Here you find 9 crystals of space group Imm2 with their transverse speed of sound, shear modulus and bulk modulus, all calculated with PET-OMAD-S using UPET.

| crystal | transverse speed of sound (km/s) | shear modulus (GPa) | bulk modulus (GPa) |
|---|---|---|---|
| NbMo | 2.55 | 62.30 | 200.7 |
| Ti2SiC | 5.08 | 121.21 | 186.6 |
| TaWMo2Si4Ge4 | 3.84 | 136.56 | 182.9 |
| Nb6AsP5 | 3.63 | 90.63 | 173.7 |
| Zr3Hf | 2.01 | 34.08 | 91.3 |
| Si3GeSn2 | 2.67 | 31.30 | 62.5 |
| Al3Sb2P | 2.87 | 31.29 | 59.3 |
| In5SbAs4 | 2.04 | 23.45 | 49.8 |
| MgCdHgTe3 | 1.32 | 10.16 | 37.5 |

A higher shear modulus tends to come with a higher bulk modulus here, although the pattern is not strict. There are exceptions, such as TaWMo2Si4Ge4 and NbMo: TaWMo2Si4Ge4 has the higher shear modulus (136.56 GPa against 62.30 GPa), yet its bulk modulus is lower (182.9 GPa against 200.7 GPa). The bulk modulus ranges from 37.5 GPa for MgCdHgTe3 up to 200.7 GPa for NbMo.